Summary of density of states near the Fermi level and net spin moment per atom for films that contain nickel

The following table contains calculated values of the density of states near the Fermi level and net spin moment per atom for 6 films that contain nickel. The calculations were performed in VASP with BEEF-vdW. The calculations were performed on structures that had been relaxed beforehand with PBEsol.

```
crystal	crystal structure	film	DOS within 0.2 eV of the Fermi level (states/eV per atom)	net moment per atom (μB)
CoNi(11-20)	WC type	3.7 Å	1.627	1.28
VNi3Rh5(100)	–	8 Å, Ni at the surface	1.466	0.18
InNi3(10-10)	P6_3/mmc	4.6 Å	1.226	0.24
Ni3Cu4(100)	C2/m	4.1 Å	1.141	0.14
Fe3Ni2Pt(100)	Pmma	5.5 Å	0.996	1.76
Ba3Ni3Br4F14(11-20)	–	11 Å, Br at the surface	0.349	0.21
```

The values of density of states near the Fermi level do not follow those of net spin moment per atom in any recognizable pattern here. At 1.627 states/eV per atom, the density of states near the Fermi level of CoNi(11-20) is the highest in this set. That of Ba3Ni3Br4F14(11-20), at 0.349 states/eV per atom, is the lowest.